**Substitution energy and change in volume per atom for a set of tin-doped crystals**

For 7 tin-doped crystals we calculated the substitution energy and change in volume per atom with PBEsol, using the unnamed plane-wave code, and collected the results in the table below.

| crystal | crystal structure | defect | substitution energy (eV) | change in volume (%) |
|---|---|---|---|---|
| Ga3Te4 | I4_1/amd | Sn-doped, cell of 28 atoms | 0.1 | 1.9 |
| TiFe4Si3 | P4/mmm | Sn-doped, cell of 32 atoms | 2.9 | 2.7 |
| CaCdBiF | P4/nmm | Sn-doped, cell of 32 atoms | 0.0 | −0.3 |
| Co | hcp | Sn-doped, cell of 36 atoms | 0.5 | 2.1 |
| TiSe | NiAs type | Sn-doped, cell of 36 atoms | 4.0 | 3.5 |
| Cu3PSe4 | I-42m | Sn-doped, cell of 40 atoms | −0.9 | 1.7 |
| IrGe4 | P3_121 | Sn-doped, cell of 30 atoms | 0.2 | 1.5 |

As a rule, the change in volume per atom is larger where the substitution energy is higher. This is a tendency, not a strict law. Sn-doped CaCdBiF and Sn-doped Cu3PSe4 go against this tendency. Sn-doped CaCdBiF has the higher substitution energy of the two (0.0 eV against −0.9 eV), yet its change in volume per atom (−0.3 %) is smaller than that of Sn-doped Cu3PSe4 (1.7 %). Sn-doped TiSe has the highest substitution energy in the table, at 4.0 eV. The lowest substitution energy belongs to Sn-doped Cu3PSe4, at −0.9 eV.

The defects are neutral. Their energies are given for atoms exchanged with the pure elements.